**Point defects in crystals that contain lead: gap between filled and empty levels and maximum shift of a host atom**

The table lists the gap between filled and empty levels and maximum shift of a host atom of 9 point defects in crystals that contain lead, calculated with r2SCAN in VASP 6.6.1.

| crystal | crystal structure | defect | gap between filled and empty levels (eV) | max. shift of a host atom (Å) |
|---|---|---|---|---|
| Rb2PbCl6 | Fm-3m | H interstitial, cell of 37 atoms | 0.463 | 0.014 |
| SnPbTeS | R3m | S vacancy, cell of 27 atoms | 0.270 | 0.090 |
| Pb5Se3S2 | C2/m | Pb-on-Se antisite (site 1 of 2), cell of 30 atoms | 0.000 | 0.128 |
| PbHBrO | Pnma | Pb-on-Br antisite, cell of 32 atoms | 0.513 | 0.145 |
| MgPb2Se2S | P-3m1 | H interstitial, cell of 25 atoms | 0.000 | 0.253 |
| Mg2Pb2Se3S | Cm | S vacancy (next to 2 Mg and 4 Pb), cell of 31 atoms | 0.779 | 0.348 |
| Na2MgPb | P6_3/mmc | Na vacancy, cell of 31 atoms | 0.000 | 0.545 |
| Si5PbC6 | Pm | C vacancy (site 1 of 6), cell of 23 atoms | 0.000 | 0.563 |
| ZrTi2Pb3O9 | Pm | Pb vacancy (6-fold site), cell of 29 atoms | 1.160 | 0.676 |

No clear relation between gap between filled and empty levels and maximum shift of a host atom was seen in this table.